The table lists the Young's modulus, volume per atom and elastic constant C44 of 12 crystals that contain sodium. The values were calculated with LDA in VASP.

| crystal | structure | Young's modulus (GPa) | volume per atom (Å³) | C44 (GPa) |
|---|---|---|---|---|
| Cs2NaBiF6 | Fm-3m | 57.8 | 17.78 | 18.19 |
| NaTaSeS | P-6m2 | 131.4 | 18.07 | 44.35 |
| Na2Ca3Te4 | P-43m | 14.0 | 38.70 | 4.54 |
| NaAlGe | half-Heusler | 89.6 | 20.30 | 32.49 |
| NaNO3 | R-3c | 45.7 | 11.22 | 20.23 |
| Na2Te | antifluorite | 31.1 | 29.96 | 13.03 |
| NaTaO2 | P6_3/mmc | 299.4 | 10.50 | 90.37 |
| Na2Mg3Te4 | P-43m | 24.2 | 32.20 | 8.68 |
| NaInO | P4/mmm | 104.0 | 15.71 | 40.91 |
| Cs2NaFeF6 | Fm-3m | 68.9 | 15.25 | 29.14 |
| Na2Zn3Te4 | P-43m | 21.1 | 28.40 | 5.89 |
| Na2Se | antifluorite | 41.8 | 24.41 | 16.87 |

The elastic constant C44 ranges from 4.54 GPa for Na2Ca3Te4 to 90.37 GPa for NaTaO2. Crystals with a higher Young's modulus mostly have a higher elastic constant C44 as well. The tendency does not hold for Cs2NaBiF6 and NaNO3. The Young's modulus of Cs2NaBiF6 is higher: 57.8 GPa against 45.7 GPa. But its elastic constant C44 is lower: 18.19 GPa against 20.23 GPa. The 3 crystals that contain oxygen have a mean elastic constant C44 of 50.50 GPa. The others have a mean of 19.24 GPa.